For 8 crystals of space group Pm that contain selenium, the table gives band gaps as calculated with rev-vdW-DF2 in Quantum ESPRESSO. The mean atomic mass is not a result of the calculations but follows directly from the formula.

```
crystal,mean atomic mass (u),band gap (eV)
WMoSeS3,75.8,0.901
Ga4In4Se7S,82.7,0.411
Zn5Sn3TeSe7,85.2,1.246
Mo4Te3Se4S,92.9,0.640
Zr4Te5SeS2,95.5,0.000
Sn8Te2Se3S3,96.1,0.367
SnPb3TeSe3,138.1,0.000
Ta2W2Te7Se,141.8,0.000
```

In most cases, the mean atomic mass is lower where the band gap is larger. Against the trend, the mean atomic mass of Zn5Sn3TeSe7 (85.2 u) is higher than that of WMoSeS3 (75.8 u), even though the band gap of Zn5Sn3TeSe7 is larger, 1.246 eV against 0.901 eV.